### Effective hole mass, Poisson's ratio, longitudinal speed of sound and estimated Vickers hardness of crystals of 5 elements

VASP calculations with PBEsol gave the effective hole mass, Poisson's ratio, longitudinal speed of sound and estimated Vickers hardness of the 7 crystals of 5 elements set out in the table.

```
crystal	hole mass (mₑ)	Poisson's ratio	longitudinal speed of sound (km/s)	estimated Vickers hardness (GPa)
Al2In2SbAsP2 (Pm)	0.1	0.2864	4.9	4.78
Al3Ga3Sb2As3P (Cm)	0.2	0.2594	5.1	5.75
Al3In3SbAs3P2 (P31m)	0.2	0.2899	4.8	4.74
Al3In3SbAs4P (Cm)	0.2	0.2883	4.7	4.70
Al3GaSb2AsP (Pm)	0.2	0.2743	5.2	5.17
Al3Ga3SbAs3P2 (P31m)	0.2	0.2639	5.4	6.11
Al5GaAsPN4 (P3)	0.5	0.2744	7.9	10.71
```

There is a general tendency in the table for a higher Poisson's ratio to go with a lower estimated Vickers hardness, although it does not hold for every pair. Compare Al5GaAsPN4 and Al3Ga3Sb2As3P. Although Al5GaAsPN4 has the higher Poisson's ratio (0.2744, with 0.2594 for Al3Ga3Sb2As3P), its estimated Vickers hardness is higher, at 10.71 GPa against 5.75 GPa. Averaged over the 3 crystals that contain indium, the Poisson's ratio is 0.2882. For the remainder the average is 0.2680. Poisson's ratio hardly separates Al3GaSb2AsP from Al5GaAsPN4 (0.2743 and 0.2744), whereas estimated Vickers hardness does so clearly (5.17 GPa and 10.71 GPa). For Poisson's ratio, the extremes are Al3In3SbAs3P2 at 0.2899 and Al3Ga3Sb2As3P at 0.2594, the former being the highest and the latter the lowest in the set.